**Crystals that contain caesium compared by formation energy and mean nearest-neighbour distance**

For 6 crystals that contain caesium, the formation energy and mean nearest-neighbour distance below were computed with PET-OMAD-S using UPET. No calculation is needed for the mean atomic mass: the formula gives it.

| crystal | structure | formation energy (eV/atom) | mean atomic mass (u) | mean nearest-neighbour distance (Å) |
|---|---|---|---|---|
| CsSb | P2_1/c | -0.474 | 127.34 | 3.30 |
| Cs3I2Br | C2/m | -1.733 | 122.07 | 3.76 |
| CsLiPb2Br6 | P4/mmm | -1.166 | 103.37 | 3.15 |
| Cs2PdBr4 | P4/mmm | -1.317 | 98.84 | 2.78 |
| CsKAgBiBr6 | F-43m | -1.194 | 96.83 | 2.99 |
| Cs2WCl6 | Fm-3m | -1.430 | 73.60 | 2.64 |

The mean nearest-neighbour distance is largest for Cs3I2Br, at 3.76 Å, and smallest for Cs2WCl6, at 2.64 Å. In most pairs of crystals, the one with the higher mean atomic mass also has the larger mean nearest-neighbour distance. Compare CsSb and Cs3I2Br: the mean atomic mass is 127.34 u against 122.07 u, so higher for CsSb, but the mean nearest-neighbour distance of CsSb, 3.30 Å, is smaller than the 3.76 Å of Cs3I2Br.